# Volume per atom and density computed for a set of crystals of four elements

This table gives computed volume per atom and density for 18 crystals of four elements. The calculations used MACE-MPA-0 as implemented in MACE 0.3.16. The mean atomic mass follows from the composition. It is not an output of the calculations.

| crystal | structure | mean atomic mass (u) | volume per atom (Å³) | density (g/cm³) |
|---|---|---|---|---|
| LiMg6FeO8 | P4/mmm | 21 | 9.75 | 3.58 |
| CaMgAsI | Pmm2 | 67 | 36.57 | 3.02 |
| SrCaTa2O6 | I-42m | 59 | 12.99 | 7.49 |
| Ca2ZrHfS6 | Pmc2_1 | 54 | 21.90 | 4.11 |
| NbCrCN | P3m1 | 43 | 9.70 | 7.32 |
| NaScZr2O6 | I-42m | 35 | 13.05 | 4.41 |
| AlB2SbP2 | P3m1 | 39 | 17.10 | 3.76 |
| Mg2ZnHgTe4 | R3m | 103 | 33.94 | 5.05 |
| CrFeCoSi | F-43m | 49 | 10.99 | 7.36 |
| Al6SbAs3P2 | Cm | 48 | 23.26 | 3.39 |
| Mg3ZnSn2O8 | Pm | 36 | 11.61 | 5.14 |
| InCo4Ni2Sb | R-3m | 74 | 12.84 | 9.53 |
| CoCu2PbSe4 | I-42m | 89 | 23.74 | 6.20 |
| HfTi2SiO8 | Pm | 36 | 10.47 | 5.69 |
| TaNbCu2S6 | Pmc2_1 | 59 | 20.66 | 4.77 |
| AlIn4As3P2 | R3m | 77 | 27.04 | 4.75 |
| Ba2CoMoO6 | Fm-3m | 53 | 14.01 | 6.23 |
| HfNbGe2O8 | C222 | 45 | 12.77 | 5.90 |

A larger volume per atom usually goes with a higher mean atomic mass in this set. An exception appears for Al6SbAs3P2 and InCo4Ni2Sb. Their volumes per atom are 23.26 Å³ and 12.84 Å³, so the volume per atom of Al6SbAs3P2 is larger. Their mean atomic masses are 48 u and 74 u, so the mean atomic mass of Al6SbAs3P2 is lower. For the 3 crystals that contain arsenic, the volume per atom averages 28.96 Å³. For the others, it averages 15.70 Å³. These calculations do not show whether all of these crystals can be made. Some exist only on paper.